For 8 films that contain iodine the calculated band gap, surface energy and ionisation energy are given below. The calculations used PBEsol and were run in VASP 6.6.1.

```
crystal        crystal structure    film  band gap (eV)  surface energy (J/m²)  ionisation energy (eV)
PtI2(001)                 P2_1/c  13.6 Å            0.6                  0.461                     5.8
InI(001)                    Cmcm  14.1 Å            1.5                  0.187                     5.1
BaScIO2(100)                Cmcm  12.1 Å            1.7                  1.000                     6.1
BiSI(010)                   Pnma   8.3 Å            1.9                  0.319                     6.0
Ag2IBr(11-20)                R3m   4.5 Å            2.0                  0.108                     5.5
CsTlICl(110)                P4mm  10.2 Å            2.7                  0.087                     4.9
KIO3(11-20)                  R3m   9.2 Å            2.9                  0.232                     6.2
Cs3I2Br(110)              P4/mmm  12.5 Å            3.6                  0.130                     5.1
```

Broadly, a higher surface energy comes with a higher ionisation energy in this table, although the pattern is not strict. The tendency does not hold for PtI2(001) and KIO3(11-20). Although PtI2(001) has the higher surface energy, 0.461 J/m² compared with 0.232 J/m², its ionisation energy of 5.8 eV is lower than the 6.2 eV of KIO3(11-20). Of all entries, KIO3(11-20) shows the highest ionisation energy (6.2 eV) and CsTlICl(110) the lowest (4.9 eV).